**Calculated net spin moment per atom and density of states near the Fermi level of films with (110) faces**

The table covers 11 films with (110) faces. Its columns give the net spin moment per atom and density of states near the Fermi level, as calculated with LDA in VASP. All structures were first relaxed with PBEsol. The values were then calculated on these structures.

```json
[
  {"crystal": "MnRh2Sn(110)", "crystal structure": "Heusler", "film": "8.8 Å", "net moment per atom (μB)": 1.08, "DOS within 0.2 eV of the Fermi level (states/eV per atom)": 0.6},
  {"crystal": "TiTa2(110)", "crystal structure": "–", "film": "14 Å, Ti at the surface", "net moment per atom (μB)": 0.00, "DOS within 0.2 eV of the Fermi level (states/eV per atom)": 1.8},
  {"crystal": "CoSi(110)", "crystal structure": "CsCl type", "film": "9.7 Å", "net moment per atom (μB)": 0.12, "DOS within 0.2 eV of the Fermi level (states/eV per atom)": 0.8},
  {"crystal": "TiFe2Sn(110)", "crystal structure": "Heusler", "film": "6.3 Å", "net moment per atom (μB)": 0.36, "DOS within 0.2 eV of the Fermi level (states/eV per atom)": 1.2},
  {"crystal": "Fe2Ni(110)", "crystal structure": "Cmme", "film": "5.8 Å", "net moment per atom (μB)": 1.94, "DOS within 0.2 eV of the Fermi level (states/eV per atom)": 1.4},
  {"crystal": "V2MnFe(110)", "crystal structure": "P4/mmm", "film": "8.0 Å", "net moment per atom (μB)": 0.00, "DOS within 0.2 eV of the Fermi level (states/eV per atom)": 1.0},
  {"crystal": "Fe3Si(110)", "crystal structure": "Fm-3m", "film": "5.9 Å", "net moment per atom (μB)": 1.40, "DOS within 0.2 eV of the Fermi level (states/eV per atom)": 1.0},
  {"crystal": "MnCdCoSi(110)", "crystal structure": "P4mm", "film": "3.9 Å", "net moment per atom (μB)": 0.88, "DOS within 0.2 eV of the Fermi level (states/eV per atom)": 1.2},
  {"crystal": "AlCoCuW(110)", "crystal structure": "P4mm", "film": "7.9 Å", "net moment per atom (μB)": 0.08, "DOS within 0.2 eV of the Fermi level (states/eV per atom)": 0.9},
  {"crystal": "AlFe(110)", "crystal structure": "CsCl type", "film": "10.3 Å", "net moment per atom (μB)": 0.55, "DOS within 0.2 eV of the Fermi level (states/eV per atom)": 1.1},
  {"crystal": "Mn2CoNi(110)", "crystal structure": "P4/mmm", "film": "8.1 Å", "net moment per atom (μB)": 1.99, "DOS within 0.2 eV of the Fermi level (states/eV per atom)": 1.2}
]
```

In this table, the density of states near the Fermi level and the net spin moment per atom show no clear relation.